# Summary of maximum shift of a host atom and outward shift of the neighbours across point defects in crystals that contain silicon

I've put the maximum shift of a host atom and outward shift of the neighbours of 19 point defects in crystals that contain silicon into the table below. The figures come from MACE-MPA-0 calculations run in MACE.

\begin{tabular}{lrrrr}
\hline
crystal & crystal structure & defect & max. shift of a host atom (Å) & mean outward shift of neighbours (Å) \\
\hline
CoIrSiGe & P2\_1 & Si vacancy, cell of 31 atoms & 0.31 & 0.01 \\
Zn4SiGeO8 & I-4 & O vacancy (next to 1 Si), cell of 27 atoms & 0.35 & -0.13 \\
ZnHgSiSe4 & I-4 & Si vacancy, cell of 34 atoms & 0.93 & -0.49 \\
Cd4SiGeO8 & P2/m & O vacancy (next to 1 Si), cell of 27 atoms & 0.21 & 0.21 \\
SiC & I-4m2 & Si-on-C antisite, −1.2\% biaxial strain in the (001) plane, cell of 32 atoms & 0.28 & 0.28 \\
SiGe2 & P3m1 & Ge vacancy (site 2 of 8), cell of 35 atoms & 0.30 & -0.13 \\
RuWSi & P-62m & Si vacancy (9-fold site), cell of 26 atoms & 0.28 & -0.11 \\
ZrCo2Si2 & I4/mmm & Co-on-Si antisite, cell of 25 atoms & 0.04 & -0.03 \\
Si2GeN4 & Cc & Si-on-Ge antisite, cell of 28 atoms & 0.10 & -0.09 \\
Mg2SiO4 & spinel & O vacancy, cell of 27 atoms & 0.09 & -0.09 \\
Mg2SiGeO6 & R3 & Ge-on-Mg antisite (site 1 of 2), cell of 40 atoms & 0.15 & 0.10 \\
SiGe5N8 & Pm & N vacancy (site 1 of 8), cell of 27 atoms & 0.20 & -0.11 \\
TiSiO4 & F-43m & Ti vacancy, cell of 23 atoms & 0.45 & 0.01 \\
SiGe3Sn2N8 & R3m & Sn-on-Ge antisite, cell of 28 atoms & 0.10 & 0.09 \\
Si3N4 & Fd-3m & N vacancy, cell of 27 atoms & 0.12 & 0.05 \\
Si4SnC5 & P3m1 & Sn-on-C antisite (site 5 of 5), cell of 30 atoms & 0.47 & 0.46 \\
Rh3Si2 & P-3m1 & Rh vacancy (11-fold site), cell of 29 atoms & 0.17 & -0.04 \\
Si4Ge & C2/m & Si vacancy (site 2 of 4), cell of 29 atoms & 0.33 & -0.29 \\
CoNiSi4 & R-3m & Si-on-Ni antisite, cell of 24 atoms & 0.09 & 0.09 \\
\hline
\end{tabular}

As far as this table goes, knowing the outward shift of the neighbours of a crystal tells you little about its maximum shift of a host atom. The maximum shift of a host atom ranges from 0.04 Å for the Co-on-Si antisite in ZrCo2Si2 up to 0.93 Å for the Si vacancy in ZnHgSiSe4.